### Electron affinity and surface energy of films that contain oxygen

This table holds the electron affinity and surface energy that I calculated for 10 films that contain oxygen. The calculations were done with PBEsol in Quantum ESPRESSO.

```
crystal          crystal structure    film  electron affinity (eV)  surface energy (J/m²)
LiTaO2(11-20)             P6_3/mmc   7.2 Å                   3.081                  2.474
Si2N2O(110)                 Cmc2_1  18.8 Å                   2.999                  1.931
Ti2N2O(010)                     Cc   5.1 Å                   4.213                  1.409
AlInO3(11-20)                  R3c   5.2 Å                   4.807                  1.300
SrGeTeO6(11-20)               P312   5.1 Å                   4.116                  1.003
Sr2ZnWO6(010)               P2_1/c   5.6 Å                   2.141                  0.950
ZrTiO4(100)                   C2/m  18.2 Å                   4.297                  0.880
NbGaO4(110)                   C2/m   3.6 Å                   4.103                  0.709
Nb2SeCO2(100)                 P2_1  10.9 Å                   5.850                  0.500
NaAgO(110)                  I4/mmm  13.2 Å                   2.538                  0.323
```

In this table, knowing the surface energy of a crystal tells me little about its electron affinity. The highest surface energy in the table belongs to LiTaO2(11-20) (2.474 J/m²), the lowest to NaAgO(110) (0.323 J/m²).